### Data brief on crystals of three elements: mean nearest-neighbour distance and formation energy

Below are the mean nearest-neighbour distance and formation energy of 9 crystals of three elements, each calculated with SevenNet-l3i5 using SevenNet.

```
crystal,mean nearest-neighbour distance (Å),formation energy (eV/atom)
NbMn2Al (Heusler),2.60,-0.294
CsNa2Bi (Heusler),3.57,-0.333
HfTiN2 (C2/m),2.18,-1.682
CuSbF4 (Cmmm),2.15,-1.803
Li2Ge2O5 (Ccc2),1.80,-1.861
Zr4SiO10 (R-3m),2.10,-2.923
CaTiO3 (cubic perovskite),2.11,-3.083
NdTaO4 (P2/c),2.01,-3.218
ZrHfO4 (Pc),2.08,-3.450
```

I see a tendency for a larger mean nearest-neighbour distance to go with a higher formation energy. It is not without exceptions. CaTiO3 and Li2Ge2O5 do not fit the tendency. With 2.11 Å against 1.80 Å, CaTiO3 has the larger mean nearest-neighbour distance, while its formation energy of −3.083 eV/atom is lower than the −1.861 eV/atom of Li2Ge2O5.

I note that CuSbF4 and CaTiO3 are close in mean nearest-neighbour distance, 2.15 Å versus 2.11 Å, yet far apart in formation energy, −1.803 eV/atom versus −3.083 eV/atom. Of all entries, CsNa2Bi shows the largest mean nearest-neighbour distance, 3.57 Å. At the other end is Li2Ge2O5, with 1.80 Å.